## A table of formation energy, Young's modulus and elastic constant C11 for crystals that contain scandium

Below are 6 crystals that contain scandium with their formation energy, Young's modulus and elastic constant C11, calculated with PBEsol using Quantum ESPRESSO.

| crystal | structure | formation energy (eV/atom) | Young's modulus (GPa) | C11 (GPa) |
|---|---|---|---|---|
| ScAlCu2O4 | P-3m1 | −2.2100 | 153.4 | 222 |
| ScBi | rock salt | −0.7363 | 86.6 | 151 |
| ScPO4 | I4_1/amd | −3.0174 | 216.2 | 288 |
| ScAlN2 | P4/nmm | −1.6473 | 413.1 | 454 |
| ScAlGa2N4 | P-42m | −1.0372 | 194.9 | 238 |
| MgSc2O4 | R3m | −3.2909 | 160.0 | 258 |

- The highest Young's modulus belongs to ScAlN2 (413.1 GPa), the lowest Young's modulus to ScBi (86.6 GPa).
- On the whole, the elastic constant C11 and the Young's modulus rise together, though not in every case.
- MgSc2O4 and ScAlGa2N4 are an exception. MgSc2O4 has a higher elastic constant C11 than ScAlGa2N4 (258 GPa and 238 GPa), but a lower Young's modulus (160.0 GPa and 194.9 GPa).
- Crystals that contain aluminium (3 of them) average 253.8 GPa in Young's modulus, against 154.3 GPa for the remainder.